## Results for films that contain niobium: surface energy, mean nearest-neighbour distance and work function

For 13 films that contain niobium, the surface energy, mean nearest-neighbour distance and work function were calculated with r2SCAN using VASP, and the results are given below.

| crystal | crystal structure | film | surface energy (J/m²) | mean nearest-neighbour distance (Å) | work function (eV) |
|---|---|---|---|---|---|
| NbW2(10-10) | CdI2 type | 3.9 Å | 3.4 | 2.497 | 4.366 |
| TaNbN2(11-20) | P-6m2 | 7.3 Å | 3.3 | 2.139 | 4.367 |
| Nb2C(11-20) | CdI2 type | 7.8 Å | 3.1 | 2.118 | 3.324 |
| NbW(010) | Cmme | 4.5 Å | 2.9 | 2.666 | 4.537 |
| NbMo(110) | CsCl type | 13.6 Å | 2.7 | 2.744 | 4.540 |
| Nb2Mo3(110) | I4/mmm | 9.0 Å | 2.7 | 2.675 | 4.438 |
| TaNbAsP(010) | Cm | 5.1 Å | 2.6 | 2.477 | 4.606 |
| NbP2(100) | C2/m | 7.7 Å | 2.3 | 2.380 | 3.788 |
| Ta2NbC3(001) | Cmcm | 4.4 Å | 1.8 | 2.143 | 3.212 |
| NbWSi2Ge2(100) | C2/m | 4.1 Å | 1.7 | 2.527 | 4.502 |
| Zr3HfNbN5(010) | Imm2 | 9.0 Å | 1.5 | 2.203 | 2.240 |
| TiNbN2(001) | I4_1/amd | 4.3 Å | 1.4 | 2.134 | 2.699 |
| NbAs2(100) | C2/m | 4.1 Å | 1.1 | 2.554 | 5.120 |

When the crystals are ordered by work function, the values of the surface energy show no clear trend. The work function of Nb2Mo3(110) is 4.438 eV and that of NbWSi2Ge2(100) is 4.502 eV, so the two are close in this respect. Their surface energy, however, is 2.7 J/m² and 1.7 J/m² respectively. Of all entries, NbW2(10-10) has the highest surface energy, at 3.4 J/m², and NbAs2(100) the lowest, at 1.1 J/m².